## Computed density of states near the Fermi level, change in volume per atom, substitution energy and distance to the site's neighbours for point defects in crystals that contain cobalt

For 6 point defects in crystals that contain cobalt, the following table gives the density of states near the Fermi level, change in volume per atom, substitution energy and distance to the site's neighbours as calculated with r2SCAN+SOC in the unnamed plane-wave code.

```
crystal    crystal structure                      defect  DOS within 0.4 eV of the Fermi level (states/eV per atom)  change in volume (%)  substitution energy (eV)  mean distance to neighbours (Å)
AlCo               CsCl type  Zn-doped, cell of 32 atoms                                                      0.379                   0.0                     1.101                            2.462
AlCo2Si2               P-3m1  Zn-doped, cell of 45 atoms                                                      0.353                   0.0                     0.993                            2.377
CoSi2               fluorite  Ga-doped, cell of 24 atoms                                                      0.368                   1.1                     0.772                            2.362
Hf4Co7Ge6              Im-3m  Ti-doped, cell of 34 atoms                                                      0.519                  -0.8                     0.383                            2.734
TaCo3             Cu3Au type  Hf-doped, cell of 32 atoms                                                      0.833                   0.6                     0.122                            2.580
Zr6In2Co               P-62m  Sc-doped, cell of 27 atoms                                                      1.044                   0.2                    -0.163                            3.234
```

A larger distance to the site's neighbours mostly goes with a higher density of states near the Fermi level here, although the trend is not strict. Not all crystals follow this pattern. The distance to the site's neighbours is larger for Zn-doped AlCo2Si2 (2.377 Å) than for Ga-doped CoSi2 (2.362 Å), whereas the density of states near the Fermi level of Zn-doped AlCo2Si2 (0.353 states/eV per atom) is lower than that of Ga-doped CoSi2 (0.368 states/eV per atom). Of all the crystals in the table, Sc-doped Zr6In2Co has the highest density of states near the Fermi level at 1.044 states/eV per atom, while Zn-doped AlCo2Si2 has the lowest density of states near the Fermi level at 0.353 states/eV per atom. The defects are neutral, and their energies are given for atoms exchanged with the pure elements.